I have now computed mean nearest-neighbour distance, elastic constant C33 and minimum optical phonon frequency for 18 crystals that contain aluminium with PET-OMat-S, running UPET 0.3.1, and the results are collected in the following table.

```
crystal             mean nearest-neighbour distance (Å)  C33 (GPa)  min. optical phonon at Γ (cm⁻¹)
AlPbP (P3m1)                                       2.52       85.3                             14.2
AlCoNi2 (R3m)                                      2.46      344.0                            104.0
Al2SbAs (P4/mmm)                                   2.77      134.2                            -78.2
AlIn2SbAs4 (P3m1)                                  2.63       60.1                             31.6
ScAl2GaN4 (R-3m)                                   2.10      502.5                            117.2
Al5CoNi (R3m)                                      2.56      155.2                             59.8
Lu6AlGaC2 (P4/mmm)                                 2.56      201.5                             58.4
AlGaIrRu (P4mm)                                    2.60      351.0                            103.8
ScAl2InN4 (R-3m)                                   2.14      446.4                            110.7
AlFe6PN2 (I-42m)                                   1.99      302.1                             84.6
AlW6SiC4 (P-6m2)                                   2.24      363.2                             46.4
Al3NiCu (I4mm)                                     2.55      122.3                             87.5
Al2CuAg (R3m)                                      2.66      202.1                             68.2
Al2GaCu2 (P3m1)                                    2.48      176.7                             98.5
TaAlN2 (P-6)                                       2.03      547.2                            128.0
TiV3Al2C2 (P3m1)                                   2.21      288.2                            100.8
YScAl2N4 (R3m)                                     2.18      457.4                            126.2
AlInAu2O4 (R-3m)                                   2.07      375.6                             44.0
```

TaAlN2 comes out with the highest elastic constant C33 in the table, 547.2 GPa, while the lowest elastic constant C33, 60.1 GPa, belongs to AlIn2SbAs4. Broadly, a crystal with a higher elastic constant C33 has a smaller mean nearest-neighbour distance in these results. The trend fails for Al2CuAg and AlPbP. Al2CuAg leads in elastic constant C33, 202.1 GPa to 85.3 GPa, and yet its mean nearest-neighbour distance of 2.66 Å is larger than the 2.52 Å of AlPbP. AlGaIrRu and Al2GaCu2 break the tendency as well. In my results AlGaIrRu has the higher elastic constant C33, 351.0 GPa against 176.7 GPa for Al2GaCu2, while its mean nearest-neighbour distance of 2.60 Å is larger than the 2.48 Å I obtained for Al2GaCu2. The mean elastic constant C33 differs between the two groups, at 451.1 GPa for the 5 crystals that contain nitrogen and 220.0 GPa for all others.

The phonon frequencies below follow the usual convention, with imaginary frequencies shown as negative. When I find a negative frequency, I take it to mean that the structure is unstable in this form.